The band gap, electron affinity and ionisation energy in this table came from vdW-DF-cx calculations run in SIESTA 5.4.2, one for each of the 6 films with (001) faces that contain oxygen. The structures we used had already been relaxed with PBEsol, a different method from the one used here.

```
crystal       crystal structure    film  band gap (eV)  electron affinity (eV)  ionisation energy (eV)
La2O3(001)                P-3m1  12.1 Å          4.020                   1.434                     5.5
ZrGeO4(001)              I4_1/a   5.3 Å          3.705                   3.551                     7.3
HfO2(001)                  Pbca   5.0 Å          3.208                   4.079                     7.3
Ba2ZrO4(001)             I4/mmm   6.7 Å          2.772                   0.391                     3.2
ZrTiO4(001)                P2_1   5.1 Å          2.671                   1.700                     4.4
Al4GeO8(001)               C2/m  15.1 Å          1.937                   4.779                     6.7
```

Averaged over the 3 crystals that contain zirconium, the ionisation energy came to 5.0 eV, and over the rest to 6.5 eV. We saw electron affinity follow ionisation energy in the main, so that a higher ionisation energy usually went with a larger electron affinity. An exception we marked was ZrGeO4(001). Its ionisation energy of 7.3 eV was higher than the 6.7 eV of Al4GeO8(001), but its electron affinity of 3.551 eV came out smaller than the 4.779 eV of Al4GeO8(001).